Below are the substitution energy and change in volume per atom of 11 oxygen-doped crystals. None of these numbers comes from experiment. They were all calculated in VASP 6.6.1 at the r2SCAN level.

```
crystal,crystal structure,defect,substitution energy (eV),change in volume (%)
HfTiCN,P4mm,"O-doped, cell of 32 atoms",-1.76,0.18
FeF3,R-3c,"O-doped, cell of 32 atoms",2.95,-0.52
Ba3NaN,P6_3/mmc,"O-doped, cell of 30 atoms",-3.39,-0.85
Ti2N,P4_2/mnm,"O-doped, cell of 24 atoms",-1.50,-0.08
Ca3AsCl3,Pm-3m,"O-doped, cell of 28 atoms",1.29,-2.06
Ti6AlSiC4,P-6m2,"O-doped, cell of 48 atoms",-3.70,-0.48
InN,zinc blende,"O-doped, cell of 32 atoms",-2.61,0.61
AlN,P6_3/mmc,"O-doped, cell of 48 atoms",0.78,0.81
Zr3HfCN3,R3m,"O-doped, cell of 32 atoms",-1.66,0.11
Si3N4,P31c,"O-doped, cell of 28 atoms",1.73,0.65
Ti8C5,R-3m,"O-doped, cell of 26 atoms",-4.04,-0.62
```

Look at the substitution energy and change in volume per atom columns side by side. No clear trend appears in this set. The mean substitution energy is -2.79 eV for the 4 crystals that contain carbon. It is -0.11 eV for the others in the table. Start with the extremes. O-doped FeF3 has the highest substitution energy in the table, at 2.95 eV. O-doped Ti8C5 has the lowest, at -4.04 eV.